### Crystals of space group P6_3/mmc: c-axis phonon-limited resistivity at 300 K, electron–phonon coupling constant, electron mean free path at 300 K and density

The table below lists the c-axis phonon-limited resistivity at 300 K, electron–phonon coupling constant, electron mean free path at 300 K and density of 8 crystals of space group P6_3/mmc. All values were calculated with PBEsol in the unnamed code.

```
crystal   c-axis phonon-limited resistivity at 300 K (μΩ cm)  electron–phonon coupling λ  electron mean free path at 300 K (nm)  density (g/cm³)
ReB2                                                     2.8                        0.22                                     18             12.8
TiP                                                     27.2                        0.16                                     10              4.4
Zn3Mo                                                    9.7                        0.08                                     25              8.7
ZrP                                                     33.0                        0.21                                     11              5.6
Nb2AlN                                                  36.5                        0.31                                      7              6.9
Ti3GaN2                                                 67.6                        0.52                                      3              5.8
Ag3Pt                                                    2.3                        0.11                                     41             13.3
Ta2Al3Pt                                                10.4                        0.14                                     14             11.6
```

The density spans a range from 4.4 g/cm³ for TiP up to 13.3 g/cm³ for Ag3Pt. These are the lowest and highest values in the table. As a rule, crystals with a higher c-axis phonon-limited resistivity at 300 K have a lower density, though the rule does not hold in every case. We can see an exception when we compare Nb2AlN with TiP. Nb2AlN has the higher c-axis phonon-limited resistivity at 300 K (36.5 μΩ cm against 27.2 μΩ cm), and yet its density of 6.9 g/cm³ is higher than the 4.4 g/cm³ of TiP.